# Crystals with the cubic Laves structure: lattice parameter a, density of states near the Fermi level and minimum optical phonon frequency

The table gives calculated values of the lattice parameter a, density of states near the Fermi level and minimum optical phonon frequency for 8 crystals with the cubic Laves structure. The calculations were done in VASP 6.6.1 with r2SCAN.

```
crystal,a (Å),DOS within 0.2 eV of the Fermi level (states/eV per atom),min. optical phonon at Γ (cm⁻¹)
HfHg2,8.0066,0.96,-64.6
CaGa2,7.8780,0.43,99.5
ZrTa2,7.8560,2.12,-41.0
LaIr2,7.7078,0.50,58.8
YIr2,7.5480,0.57,55.5
CaRh2,7.5121,1.02,94.5
ZrIr2,7.3939,0.92,-86.1
TaBe2,6.5129,0.52,177.6
```

For this set of crystals, the lattice parameter a does not follow the minimum optical phonon frequency in any obvious way. Looking at the lattice parameter a, the two ends of the range are HfHg2 with 8.0066 Å and TaBe2 with 6.5129 Å.

Some of the phonon frequencies in the table are listed as negative numbers. These represent imaginary frequencies, and they show that the structure is not stable in the form given here.